The data cover 9 crystals that contain tungsten. Their formation energy and minimum direct gap were computed in ABINIT 10.8.3 at the PBEsol level. The mean atomic mass is not a result of the calculations. It follows from the formula.

| crystal | structure | formation energy (eV/atom) | minimum direct gap (eV) | mean atomic mass (u) |
|---|---|---|---|---|
| WGe3O8 | C2 | −1.55 | 1.04 | 44.1 |
| HfWO5 | Pmc2_1 | −2.53 | 0.85 | 63.2 |
| HfWO5 | Pmn2_1 | −2.69 | 0.89 | 63.2 |
| Al6WO12 | R-3 | −2.81 | 3.29 | 28.3 |
| Li2WPbO6 | P4/m | −1.64 | 0.21 | 50.1 |
| Li2WGeO6 | P4/m | −1.98 | 2.28 | 36.6 |
| TiWO5 | Pmc2_1 | −2.41 | 1.05 | 44.5 |
| WSnO5 | Pmn2_1 | −1.82 | 1.13 | 54.6 |
| WSi3O8 | C2 | −2.46 | 1.41 | 33.0 |

Crystals with a larger minimum direct gap mostly have a lower mean atomic mass. This is a tendency, and exceptions occur. Against the trend, the mean atomic mass of HfWO5 (Pmn2_1) is higher than that of Li2WPbO6, at 63.2 u against 50.1 u. This holds although the minimum direct gap of HfWO5 (Pmn2_1) is larger, at 0.89 eV against 0.21 eV. Another exception is the pair of WSnO5 and WGe3O8. WSnO5 has the larger minimum direct gap, with 1.13 eV against 1.04 eV. Yet the mean atomic mass of WSnO5 is higher, with 54.6 u against 44.1 u. Among these crystals, the minimum direct gap is largest for Al6WO12 (3.29 eV). It is smallest for Li2WPbO6 (0.21 eV).